Poisson's ratio and band gap of crystals that contain sulfur

VASP 6.6.1 calculations at the PBE+D3(BJ) level were carried out for 9 crystals that contain sulfur, and the resulting Poisson's ratio and band gap are tabulated below. It cannot be concluded from calculations of this kind that all of these crystals can be made. Some exist only on paper.

\begin{tabular}{lrr}
\hline
crystal & Poisson's ratio & band gap (eV) \\
\hline
WS2 (R3m) & 0.20 & 0.9 \\
ZrHf2Se5S (Cm) & 0.20 & 0.3 \\
PtSeS (P2\_1/m) & 0.22 & 0.0 \\
WMoTe2S2 (Cm) & 0.22 & 0.4 \\
Pt2TeSe2S (P3m1) & 0.25 & 0.0 \\
GeSeS (P2\_1/m) & 0.25 & 0.0 \\
Ge2SnSe3S3 (P31m) & 0.26 & 0.3 \\
NbS2 (P6\_3/mmc) & 0.32 & 0.0 \\
CuAgS (Cmcm) & 0.35 & 0.5 \\
\hline
\end{tabular}

The values in the table give no indication of a clear link between the band gap and the Poisson's ratio.